Point defects in crystals that contain gallium and their outward shift of the neighbours, defect formation energy and maximum shift of a host atom

I calculated the outward shift of the neighbours, defect formation energy and maximum shift of a host atom of 9 point defects in crystals that contain gallium with PBE, running VASP, and set out the values in the table below.

```
crystal	crystal structure	defect	mean outward shift of neighbours (Å)	defect formation energy (eV)	max. shift of a host atom (Å)
Ga2In2As3P	R3m	Ga-on-In antisite (next to 3 As and 1 P), cell of 32 atoms	-0.125	-0.34	0.139
Al2Ga3InN6	P3m1	In-on-Ga antisite (site 2 of 3), cell of 36 atoms	0.157	1.43	0.159
GaAlSb2	R3m	Sb-on-Al antisite, cell of 28 atoms	0.261	1.67	0.280
CaGa2Sb2	R-3m	Ca vacancy, cell of 34 atoms	-0.047	2.26	0.089
GaInSbAs	P3m1	In vacancy, cell of 35 atoms	-0.317	2.65	0.379
Sc2GaN3	Immm	Ga-on-Sc antisite, cell of 30 atoms	-0.031	3.84	0.058
AlGaCu2O4	P-3m1	Cu-on-Al antisite, cell of 32 atoms	0.093	6.19	0.095
Ga3NO3	R-3m	Ga vacancy (next to 6 O), cell of 27 atoms	0.158	7.15	0.191
Al3GaO6	R-3	Al vacancy (site 2 of 2), cell of 39 atoms	0.152	10.74	0.216
```

I can see no clear relation between maximum shift of a host atom and outward shift of the neighbours in this table. I have separated the 4 crystals that contain aluminium from the rest. Their mean outward shift of the neighbours is 0.166 Å, against -0.072 Å for the others. No crystal in the table exceeds the Sb-on-Al antisite in GaAlSb2 in outward shift of the neighbours (0.261 Å), and none falls below the In vacancy in GaInSbAs (-0.317 Å).

All defect energies refer to neutral defects, with atoms exchanged with the pure elements.